Data brief: density and volume per atom of crystals of space group Pa-3

Below are density and volume per atom of 7 crystals of space group Pa-3. None of the values is measured. They were computed in GPAW with r2SCAN. The mean atomic mass column needs no calculation. The formula alone fixes it.

```
crystal  density (g/cm³)  volume per atom (Å³)  mean atomic mass (u)
CoP2               5.024                13.317                  40.3
PdSe2              7.215                20.281                  88.1
PdTe2              8.133                24.611                 120.5
CoTe2              8.429                20.628                 104.7
PtSe2              9.900                19.738                 117.7
IrO2              12.871                 9.642                  74.7
PtBi2             13.114                25.876                 204.3
```

For volume per atom, PtBi2 leads with 25.876 Å³. IrO2 comes last with 9.642 Å³. The trend is positive. A higher mean atomic mass usually comes with a larger volume per atom. Not every pair fits. For PtSe2, the mean atomic mass is 117.7 u, higher than the 88.1 u of PdSe2. Its volume per atom of 19.738 Å³ is smaller than the 20.281 Å³ of PdSe2.